Ionisation energy, minimum direct gap and electron affinity of films that contain fluorine

The ionisation energy, minimum direct gap and electron affinity given here for 9 films that contain fluorine are calculated values (HSE06@PBE, GPAW 26.7.0). All crystal structures were relaxed beforehand with r2SCAN.

\begin{tabular}{lrrrrr}
\hline
crystal & crystal structure & film & ionisation energy (eV) & minimum direct gap (eV) & electron affinity (eV) \\
\hline
SrAgSF(100) & P4/nmm & 8.1 Å & 4.6 & 1.92 & 2.71 \\
CsKF2(110) & P4/mmm & 5.7 Å & 6.8 & 6.12 & 0.69 \\
Rb2SiF6(110) & Fm-3m & 8.9 Å & 9.9 & 8.63 & 1.23 \\
LuOF(0001) & R-3m & 18.6 Å & 7.9 & 6.60 & 1.67 \\
PbF2(001) & Pnma & 3.8 Å & 7.6 & 5.91 & 1.89 \\
CaClF(11-20) & P6\_3/mmc & 3.9 Å & 9.2 & 7.42 & 1.78 \\
KSrCO3F(11-20) & P-6m2 & 13.1 Å & 6.9 & 5.34 & 1.52 \\
NaMgF3(001) & Pnma & 5.4 Å & 9.6 & 7.82 & 1.75 \\
Cs3HF2(001) & Immm & 6.4 Å & 4.3 & 4.04 & 0.65 \\
\hline
\end{tabular}

The highest ionisation energy in the table is found for Rb2SiF6(110), with 9.9 eV. The lowest ionisation energy is that of Cs3HF2(001), with 4.3 eV. Crystals with a larger minimum direct gap tend to have a higher ionisation energy, although not without exception. Compared with PbF2(001), CsKF2(110) has a larger minimum direct gap (6.12 eV against 5.91 eV) and nevertheless a lower ionisation energy (6.8 eV against 7.6 eV).